# Calculated lattice parameter a, Young's modulus and elastic constant C44 of crystals of space group P-31m that contain nitrogen

The table below lists the lattice parameter a, Young's modulus and elastic constant C44 of 12 crystals of space group P-31m that contain nitrogen, all calculated with MACE-MPA-0 in MACE.

| crystal | a (Å) | Young's modulus (GPa) | C44 (GPa) |
|---|---|---|---|
| HfW5N6 | 4.951 | 486.58 | 195 |
| HfMo5N6 | 4.983 | 443.97 | 172 |
| Cr2N | 4.671 | 291.45 | 147 |
| HfNb5N6 | 5.181 | 391.50 | 135 |
| W2N | 5.240 | 238.50 | 125 |
| Ta2N | 5.359 | 285.13 | 106 |
| HfTi5N6 | 5.163 | 359.19 | 101 |
| Ti6NO2 | 5.157 | 252.80 | 101 |
| Mo2N | 5.107 | 227.11 | 97 |
| Mn2N | 4.823 | 193.02 | 86 |
| V6PN2 | 5.141 | 168.98 | 74 |
| Mn2FeC6N6 | 6.034 | 101.34 | 62 |

The Young's modulus ranges from 101.34 GPa for Mn2FeC6N6 up to 486.58 GPa for HfW5N6. There is a general tendency in the table for the Young's modulus to increase as the elastic constant C44 increases. Not every pair follows the trend. Compare W2N and HfTi5N6: the elastic constant C44 is 125 GPa for W2N and 101 GPa for HfTi5N6, while the Young's modulus is 238.50 GPa and 359.19 GPa, so here the Young's modulus is lower for the crystal whose elastic constant C44 is higher. The series Cr2N 291.45 GPa, Mo2N 227.11 GPa, W2N 238.50 GPa shows that moving one element down its group does not shift the Young's modulus consistently in one direction.